# Crystals of space group Pmm2 and their calculated lattice parameter a, formation energy and Fermi velocity

For 6 crystals of space group Pmm2, the lattice parameter a, formation energy and Fermi velocity given in the table were obtained from r2SCAN+SOC calculations performed with the unnamed plane-wave code.

| crystal | a (Å) | formation energy (eV/atom) | mean Fermi velocity (×10⁵ m/s) |
|---|---|---|---|
| TaMoN2 | 2.862 | -0.87 | 4.47 |
| WMoSiGe | 3.169 | 0.00 | 4.11 |
| WMoSiN | 2.783 | -0.11 | 3.84 |
| WMoSiC | 2.929 | 0.05 | 3.71 |
| HfNbN2 | 2.880 | -1.39 | 3.31 |
| TiNbN2 | 2.781 | -1.43 | 2.87 |

- The lattice parameter a ranges from 2.781 Å for TiNbN2 to 3.169 Å for WMoSiGe.
- A higher formation energy is mostly found in crystals whose lattice parameter a is also larger.
- Not all pairs follow the trend. For HfNbN2, the lattice parameter a is larger than for WMoSiN (2.880 Å against 2.783 Å), while the formation energy of HfNbN2 (-1.39 eV/atom) is lower than that of WMoSiN (-0.11 eV/atom).
- With lattice parameters a of 2.783 Å and 2.781 Å, WMoSiN and TiNbN2 are nearly alike in this respect, whereas their formation energies, -0.11 eV/atom and -1.43 eV/atom, are clearly not.
- For the 3 crystals that contain silicon, the mean lattice parameter a amounts to 2.960 Å, whereas the other crystals have a mean of 2.841 Å.